### Crystals that contain carbon: volume per atom and density

The table below lists the volume per atom and density of 12 crystals that contain carbon, as calculated with AM05 in SIESTA 5.4.2. Of the quantities listed, only the mean atomic mass is independent of the calculations, since it is fixed by the formula.

\begin{tabular}{lrrr}
\hline
crystal & volume per atom (Å³) & density (g/cm³) & mean atomic mass (u) \\
\hline
Ta4NbC5 (R-3m) & 10.941 & 13.31 & 87.68 \\
HfTaNbC3 (Imm2) & 11.364 & 11.89 & 81.40 \\
TaNbC2 (P-6) & 11.935 & 10.36 & 74.47 \\
TaNb2CN2 (Cm) & 10.842 & 10.38 & 67.80 \\
HfTiNb2C2N2 (P3m1) & 10.746 & 8.97 & 58.03 \\
NbMoSiC (Pmm2) & 12.915 & 7.36 & 57.24 \\
Zr2CN (P4/mmm) & 12.292 & 7.04 & 52.12 \\
K6SeC (R-3m) & 41.611 & 1.62 & 40.70 \\
Na6SeC (P-6m2) & 22.909 & 2.07 & 28.62 \\
Na6SeC (R-3m) & 26.903 & 1.77 & 28.62 \\
Si4C3 (R-3m) & 10.920 & 3.22 & 21.20 \\
Li6SeC (P-6m2) & 13.493 & 2.04 & 16.58 \\
\hline
\end{tabular}

- At the extremes of the table are Ta4NbC5, whose density of 13.31 g/cm³ is the highest density listed, and K6SeC, whose density of 1.62 g/cm³ is the lowest density.
- As a rule, though with some exceptions, the crystals with a higher density are also those with a higher mean atomic mass.
- Si4C3 departs from this tendency. Its density is higher than that of K6SeC (3.22 g/cm³ against 1.62 g/cm³), yet its mean atomic mass is lower (21.20 u against 40.70 u).
- Density is the mean atomic mass divided by the volume per atom. For K6SeC, the volume per atom is 41.611 Å³, against 10.920 Å³ for Si4C3, and this larger volume more than offsets its heavier atoms. That is why K6SeC is the less dense crystal.
- Of the crystals in the table, 6 contain niobium. Their mean density is 10.38 g/cm³, while that of the remaining crystals is 2.96 g/cm³.